Here we list 12 crystals of space group Pm together with their volume per atom and band gap. The values are results of r2SCAN calculations that we run in the unnamed code. The formula gives the mean atomic mass, so no calculation enters it.

```
crystal	volume per atom (Å³)	mean atomic mass (u)	band gap (eV)
SiC5N8	6.80	14.3	3.3
La3GaN4	19.01	67.8	0.9
GeC2N4	7.91	21.8	2.2
Si7C	17.33	26.1	0.0
Ge2SiN4	11.65	32.8	3.4
Y3AlN4	15.67	43.7	2.2
Ge5CN8	11.27	34.8	1.5
ZrC	13.60	51.6	0.0
Al	15.97	27.0	0.0
Ge2CN4	10.06	30.5	1.5
Ga4As3P	22.09	66.8	1.2
Si3C3N8	8.31	16.6	2.5
```

Crystals with a higher mean atomic mass mostly have a larger volume per atom as well. The tendency does not hold for Ge5CN8 and Si7C. With 34.8 u against 26.1 u, Ge5CN8 has the higher mean atomic mass, yet its volume per atom (11.27 Å³) is smaller than that of Si7C (17.33 Å³).